Crystals of two elements: calculated mean nearest-neighbour distance and formation energy

The following table gives the mean nearest-neighbour distance and formation energy of 19 crystals of two elements, as calculated with revPBE in SIESTA. Unlike the other columns, the mean atomic mass was derived from the formula of each crystal rather than calculated.

\begin{tabular}{lrrrr}
\hline
crystal & structure & mean atomic mass (u) & mean nearest-neighbour distance (Å) & formation energy (eV/atom) \\
\hline
InSn3 & I4/mmm & 118 & 3.40 & 0.07 \\
La5Pb3 & P6\_3/mcm & 165 & 3.37 & -0.55 \\
La5Sn3 & P6\_3/mcm & 131 & 3.34 & -0.69 \\
YCu & CsCl type & 76 & 3.02 & -0.20 \\
Al3In & Cu3Au type & 49 & 3.01 & 0.18 \\
AgPt & R-3m & 151 & 2.84 & -0.04 \\
Pd3Ir & Cu3Au type & 128 & 2.78 & 0.16 \\
ZrCu & Cmcm & 77 & 2.68 & -0.10 \\
TaZn2 & cubic Laves & 104 & 2.67 & -0.08 \\
ZrCu & Cm & 77 & 2.67 & -0.11 \\
TiSi & Cmmm & 38 & 2.65 & -0.51 \\
TiNi & P4/nmm & 53 & 2.52 & -0.29 \\
PtS2 & Pnnm & 86 & 2.42 & -0.10 \\
Co2Cu & P4/mmm & 60 & 2.40 & 0.83 \\
NiP2 & Pnnm & 40 & 2.23 & -0.34 \\
Nb3N5 & Cmcm & 44 & 2.00 & -0.99 \\
SiO2 & fluorite & 20 & 2.00 & -1.34 \\
NbN & wurtzite & 53 & 1.99 & -0.84 \\
SiC & P6\_3mc & 20 & 1.90 & -0.23 \\
\hline
\end{tabular}

The largest mean nearest-neighbour distance in the table was found for InSn3 (3.40 Å), the smallest for SiC (1.90 Å). Crystals with a larger mean nearest-neighbour distance generally also had a higher mean atomic mass. An exception to this tendency was Al3In: its mean nearest-neighbour distance was larger than that of PtS2 (3.01 Å against 2.42 Å), yet its mean atomic mass was lower (49 u against 86 u). For TaZn2 and TiSi, the mean nearest-neighbour distance nearly coincided (2.67 Å against 2.65 Å), but the mean atomic mass did not (104 u against 38 u).